## Calculated ionisation energy, minimum direct gap and mean nearest-neighbour distance of films with (100) faces

The table covers 8 films with (100) faces. Its columns give the ionisation energy, minimum direct gap and mean nearest-neighbour distance. Every value comes from a calculation with optB88-vdW in CP2K.

```json
[
  {"crystal": "NaBF4(100)", "crystal structure": "Cmcm", "film": "3.4 Å", "ionisation energy (eV)": 9.442, "minimum direct gap (eV)": 7.6, "mean nearest-neighbour distance (Å)": 1.56},
  {"crystal": "HfSnO4(100)", "crystal structure": "Cmmm", "film": "6.8 Å", "ionisation energy (eV)": 7.994, "minimum direct gap (eV)": 1.6, "mean nearest-neighbour distance (Å)": 2.02},
  {"crystal": "TiO2(100)", "crystal structure": "I4_1/amd", "film": "5.7 Å", "ionisation energy (eV)": 7.216, "minimum direct gap (eV)": 2.6, "mean nearest-neighbour distance (Å)": 1.87},
  {"crystal": "ZrO2(100)", "crystal structure": "P4_2/nmc", "film": "7.2 Å", "ionisation energy (eV)": 6.340, "minimum direct gap (eV)": 3.5, "mean nearest-neighbour distance (Å)": 2.03},
  {"crystal": "RbAuI3(100)", "crystal structure": "C2/m", "film": "11.7 Å", "ionisation energy (eV)": 5.187, "minimum direct gap (eV)": 0.6, "mean nearest-neighbour distance (Å)": 2.90},
  {"crystal": "HfNF(100)", "crystal structure": "Pmn2_1", "film": "6.6 Å", "ionisation energy (eV)": 5.108, "minimum direct gap (eV)": 2.3, "mean nearest-neighbour distance (Å)": 1.98},
  {"crystal": "Sc2GeTe2Se2(100)", "crystal structure": "Imm2", "film": "8.5 Å", "ionisation energy (eV)": 4.912, "minimum direct gap (eV)": 0.6, "mean nearest-neighbour distance (Å)": 2.69},
  {"crystal": "SrS3(100)", "crystal structure": "Aea2", "film": "10.1 Å", "ionisation energy (eV)": 4.729, "minimum direct gap (eV)": 0.9, "mean nearest-neighbour distance (Å)": 2.33}
]
```

In ionisation energy, NaBF4(100) leads the table with 9.442 eV. SrS3(100) comes last with 4.729 eV. In most pairs of crystals, the one with the larger minimum direct gap also has the higher ionisation energy. ZrO2(100) and HfSnO4(100) break the tendency. With 3.5 eV, the minimum direct gap of ZrO2(100) is larger than the 1.6 eV of HfSnO4(100). Its ionisation energy, 6.340 eV, is lower than the 7.994 eV of HfSnO4(100).